## Films with (11-20) faces that contain sulfur: calculated minimum direct gap and electron affinity

We calculated the minimum direct gap and electron affinity of 10 films with (11-20) faces that contain sulfur with HSE06@PBE as implemented in GPAW, and the table that follows reports the values obtained. All calculations start from crystal structures that had been relaxed beforehand with PBEsol.

| crystal | crystal structure | film | minimum direct gap (eV) | electron affinity (eV) |
|---|---|---|---|---|
| SnPbSeS(11-20) | R3m | 6.3 Å | 1.06 | 3.839 |
| GaInS3(11-20) | R3c | 9.5 Å | 1.92 | 5.226 |
| CdHgS2(11-20) | P3m1 | 8.3 Å | 2.24 | 4.299 |
| YNbSN2(11-20) | P-6m2 | 3.6 Å | 2.54 | 4.175 |
| CdPbSeS(11-20) | R3m | 8.0 Å | 2.61 | 3.174 |
| Zn2TeS(11-20) | P3m1 | 8.1 Å | 2.85 | 3.128 |
| MgCdSeS(11-20) | P3m1 | 16.7 Å | 2.97 | 3.874 |
| CdS(11-20) | wurtzite | 6.2 Å | 2.98 | 3.763 |
| Zn4TeSe2S(11-20) | P3m1 | 6.0 Å | 3.07 | 3.167 |
| MgZn3S4(11-20) | P3m1 | 3.8 Å | 4.36 | 2.883 |

Of all the crystals listed, MgZn3S4(11-20) shows the largest minimum direct gap (4.36 eV) and SnPbSeS(11-20) the smallest (1.06 eV). The minimum direct gap and the electron affinity broadly move in opposite directions, so that crystals whose minimum direct gap is larger usually have a smaller electron affinity. An exception to the trend appears when CdHgS2(11-20) is compared with SnPbSeS(11-20). The minimum direct gap of CdHgS2(11-20), 2.24 eV, is larger than that of SnPbSeS(11-20), 1.06 eV, and still its electron affinity is larger, 4.299 eV against 3.839 eV. The same kind of deviation also occurs for MgCdSeS(11-20) relative to CdPbSeS(11-20), where a larger minimum direct gap (2.97 eV versus 2.61 eV) is accompanied by an electron affinity that is larger (3.874 eV versus 3.174 eV). The mean minimum direct gap amounts to 3.43 eV among the 3 crystals that contain zinc and to 2.33 eV among the remaining ones.